Density and shear modulus of elemental crystals

We calculated density and shear modulus for 7 elemental crystals with rVV10, using the unnamed plane-wave code, and put the results in the table below.

| crystal | density (g/cm³) | shear modulus (GPa) |
|---|---|---|
| La (fcc) | 6.192 | 15 |
| Te (P3_121) | 5.962 | 16 |
| Y (fcc) | 4.584 | 23 |
| Se (P3_121) | 4.899 | 15 |
| Sc (fcc) | 3.073 | 24 |
| Ac (fcc) | 8.212 | 14 |
| C (diamond) | 3.465 | 511 |

- Crystals with a higher density mostly have a lower shear modulus.
- Te and Se don't follow the trend. The density of Te is 5.962 g/cm³, that of Se 4.899 g/cm³, yet Te has the higher shear modulus: 16 GPa against 15 GPa.
- C has the highest shear modulus here, 511 GPa. At the other end is Ac, with 14 GPa.